### Calculated work function, surface energy and mean nearest-neighbour distance of films that contain titanium

The table below lists the work function, surface energy and mean nearest-neighbour distance of 10 films that contain titanium, all calculated with PBE in SIESTA.

| crystal | crystal structure | film | work function (eV) | surface energy (J/m²) | mean nearest-neighbour distance (Å) |
|---|---|---|---|---|---|
| Ti2O(11-20) | CdI2 type | 7.4 Å | 2.49 | 2.3 | 2.0454 |
| Ti2SO(010) | Imm2 | 12.2 Å | 3.07 | 1.1 | 2.1256 |
| TiC(110) | zinc blende | 5.0 Å | 3.26 | 2.0 | 1.9921 |
| TiB(001) | Pnma | 6.8 Å | 3.27 | 3.3 | 2.0223 |
| TiTaNbC3(010) | Imm2 | 6.6 Å | 3.36 | 1.6 | 2.1512 |
| TiAl2(001) | I4_1/amd | 18.1 Å | 3.99 | 1.7 | 2.7414 |
| TiRu(110) | CsCl type | 8.7 Å | 4.16 | 2.7 | 2.6061 |
| Ti2ZnSn(110) | Pmmm | 4.7 Å | 4.20 | 1.3 | 2.7561 |
| Ti2SiGe3(100) | C2 | 4.3 Å | 4.30 | 1.2 | 2.5995 |
| TiS2(001) | Fd-3m | 12.0 Å | 5.65 | 0.4 | 2.3731 |

The work function and the mean nearest-neighbour distance broadly rise together. Where the work function is larger, the mean nearest-neighbour distance is usually larger too. A counterexample is provided by TiS2(001), whose work function of 5.65 eV is larger than the 3.99 eV of TiAl2(001), while its mean nearest-neighbour distance of 2.3731 Å is smaller than that of TiAl2(001), which is 2.7414 Å. Of the crystals listed, Ti2ZnSn(110) has the largest mean nearest-neighbour distance (2.7561 Å), while the smallest mean nearest-neighbour distance belongs to TiC(110) (1.9921 Å).